### Computed elastic constant C44 and transverse speed of sound for crystals of space group I4/mmm

The table lists elastic constant C44 and transverse speed of sound for 10 crystals of space group I4/mmm, all calculated with MACE-MPA-0+D3(BJ) in MACE.

```
crystal,C44 (GPa),transverse speed of sound (km/s)
C,398.61,10.3
Sc2Al2InN5,141.42,5.2
Sr2SiO4,78.58,4.1
Mg3Zn2Se5,41.12,3.0
Ba3Lu2O6,34.01,2.2
Sr2Ca2As2O,29.22,2.9
Ge,23.38,2.2
Sr4Sb2O,22.85,2.4
Na4BrCl3,12.09,2.5
Li2PtH4,9.30,1.7
```

C shows the highest elastic constant C44 here (398.61 GPa), Li2PtH4 the lowest (9.30 GPa). Crystals with a higher transverse speed of sound mostly have a higher elastic constant C44 as well, though not without exceptions. Na4BrCl3 runs against this: its transverse speed of sound is higher than that of Ba3Lu2O6 (2.5 km/s against 2.2 km/s), yet its elastic constant C44, 12.09 GPa, is lower than the 34.01 GPa of Ba3Lu2O6.